For 10 crystals that contain tellurium I computed the mean nearest-neighbour distance and Poisson's ratio with r2SCAN+D3(BJ). The calculations were carried out in VASP 6.6.1, and the table summarizes the results.

| crystal | mean nearest-neighbour distance (Å) | Poisson's ratio |
|---|---|---|
| Cd4Te3Se (Pmm2) | 2.7372 | 0.360 |
| CdTe (wurtzite) | 2.8244 | 0.356 |
| CdTe (zinc blende) | 2.8245 | 0.352 |
| Mg4Te3Se (Pmm2) | 2.6751 | 0.345 |
| SnTe2 (R-3m) | 2.9660 | 0.330 |
| HfTe2 (P6_3/mmc) | 2.8961 | 0.264 |
| In2TeSe (P3m1) | 2.7420 | 0.259 |
| Ga2TeSe (P3m1) | 2.4957 | 0.237 |
| Sb2TeSe2 (C2/m) | 2.8449 | 0.236 |
| Ga2TeSe (P6_3mc) | 2.4948 | 0.232 |

The Poisson's ratio ranges from 0.232 for Ga2TeSe (P6_3mc) to 0.360 for Cd4Te3Se. In this table I find no clear relation between the mean nearest-neighbour distance and the Poisson's ratio. Averaged over the 3 crystals that contain cadmium, the Poisson's ratio is 0.356. For the other crystals the mean is 0.272. A similar mean nearest-neighbour distance does not imply a similar Poisson's ratio here. The mean nearest-neighbour distance of Cd4Te3Se is 2.7372 Å and that of In2TeSe is 2.7420 Å, but their Poisson's ratios are 0.360 and 0.259.